### Table of transverse speed of sound, Poisson's ratio, bulk modulus and longitudinal speed of sound for crystals of space group R-3m that contain molybdenum

All values in the following table come from PET-OMat-S calculations in UPET 0.3.1 and give the transverse speed of sound, Poisson's ratio, bulk modulus and longitudinal speed of sound of 14 crystals of space group R-3m that contain molybdenum.

| crystal | transverse speed of sound (km/s) | Poisson's ratio | bulk modulus (GPa) | longitudinal speed of sound (km/s) |
|---|---|---|---|---|
| Nb2Cr3Mo | 2.5 | 0.3864 | 211.29 | 5.864 |
| FeMo3 | 2.8 | 0.3212 | 183.75 | 5.407 |
| TaMo3N4 | 2.5 | 0.4007 | 313.50 | 6.190 |
| MnMo3 | 3.0 | 0.3246 | 228.72 | 5.977 |
| Ru4Mo3 | 3.1 | 0.3255 | 266.10 | 6.021 |
| MoSn3S8 | 2.3 | 0.2268 | 32.66 | 3.915 |
| VMoN2 | 3.4 | 0.3632 | 294.67 | 7.344 |
| Ta2W4Mo | 2.5 | 0.3213 | 260.61 | 4.856 |
| Ta2Co9Mo | 3.2 | 0.2768 | 223.34 | 5.729 |
| TiMoN2 | 3.6 | 0.3623 | 313.41 | 7.794 |
| NbMoSi2 | 2.5 | 0.3714 | 140.95 | 5.584 |
| Nb2CrMo3 | 2.2 | 0.4044 | 208.59 | 5.480 |
| VMoC2 | 5.0 | 0.2371 | 287.96 | 8.539 |
| CrMoC2 | 4.2 | 0.2725 | 252.05 | 7.587 |

Sorting the table by longitudinal speed of sound shows the transverse speed of sound mostly rising with it, so crystals with a higher longitudinal speed of sound usually have a higher transverse speed of sound. The tendency does not hold for TaMo3N4 and Ta2Co9Mo. Although the longitudinal speed of sound of TaMo3N4 is higher (6.190 km/s against 5.729 km/s), its transverse speed of sound is lower than that of Ta2Co9Mo (2.5 km/s against 3.2 km/s).

The 3 crystals that contain nitrogen have a mean longitudinal speed of sound of 7.109 km/s, while the others average 5.905 km/s. Looking at the longitudinal speed of sound, the values span from 3.915 km/s for MoSn3S8 to 8.539 km/s for VMoC2.